Work function, mean nearest-neighbour distance and density of states near the Fermi level, sheets that contain sulfur

The table below holds work function, mean nearest-neighbour distance and density of states near the Fermi level for 11 sheets that contain sulfur. All values were calculated with rev-vdW-DF2 using CP2K 2026.2.

```
crystal                  form  work function (eV)  mean nearest-neighbour distance (Å)  DOS within 0.2 eV of the Fermi level (states/eV per atom)
ReW2MoS8         single layer                 4.0                               2.4085                                                       0.51
ReMoS4               3 layers                 4.4                               2.3939                                                       0.49
TaS2      parallel, S over Ta                 5.2                               2.4692                                                       0.50
NiSBr            single layer                 5.5                               2.3111                                                       0.66
Ta2PdS6              2 layers                 5.6                               2.4124                                                       0.14
Nb2PdS6          single layer                 5.8                               2.4157                                                       0.17
MoSnS4           single layer                 5.9                               2.4555                                                       0.36
TaWS4                3 layers                 5.9                               2.4285                                                       0.39
TaSnS4               2 layers                 6.0                               2.4846                                                       0.40
NbWS4                2 layers                 6.1                               2.4269                                                       0.47
NbS2                 3 layers                 6.3                               2.4902                                                       0.88
```

Range of work function: from 4.0 eV for ReW2MoS8 to 6.3 eV for NbS2. Where the work function is larger, the mean nearest-neighbour distance is mostly larger too. Nb2PdS6 vs TaS2: the work function of Nb2PdS6 is larger (5.8 eV vs 5.2 eV), its mean nearest-neighbour distance smaller (2.4157 Å vs 2.4692 Å). Contrary to the trend.